The following table gives the maximum shift of a host atom and outward shift of the neighbours for 10 point defects in crystals that contain copper. Every entry is the result of an EAM calculation performed with LAMMPS 22 Jul 2025.

```
crystal   crystal structure                                                                          defect  max. shift of a host atom (Å)  mean outward shift of neighbours (Å)
Al4Cu                  Immm                           Al vacancy (next to 11 Al and 1 Cu), cell of 34 atoms                           0.09                                -0.054
CoCuAg2                  Cm               Co-on-Ag antisite (next to 7 Ag, 3 Co and 2 Cu), cell of 24 atoms                           0.09                                -0.053
Cu3Au            Cu3Au type                                             Cu-on-Au antisite, cell of 32 atoms                           0.05                                -0.049
MgCu2           cubic Laves                                             Cu-on-Mg antisite, cell of 24 atoms                           0.05                                -0.043
Al2Cu                  Pmmm                     Cu-on-Al antisite (next to 8 Al and 4 Cu), cell of 36 atoms                           0.14                                -0.038
CoNiCu                 P3m1                                                    Ni vacancy, cell of 26 atoms                           0.05                                -0.030
NiCu                   R-3m                                                    Ni vacancy, cell of 31 atoms                           0.04                                -0.029
Al5CuWMo               Cmmm     Mo-on-W antisite, +1.5% biaxial strain in the (110) plane, cell of 32 atoms                           0.02                                 0.004
Mg2Cu3Au               R-3m  Mg-on-Au antisite, −0.75% biaxial strain in the (0001) plane, cell of 24 atoms                           0.12                                 0.046
AlNiCuAg              F-43m                                             Ag-on-Cu antisite, cell of 32 atoms                           0.07                                 0.064
```

Of the crystals in the table, the Cu-on-Al antisite in Al2Cu has the largest maximum shift of a host atom, 0.14 Å, and the Mo-on-W antisite in Al5CuWMo the smallest, 0.02 Å. I have looked for a pattern linking outward shift of the neighbours and maximum shift of a host atom in these data and found none that is clear.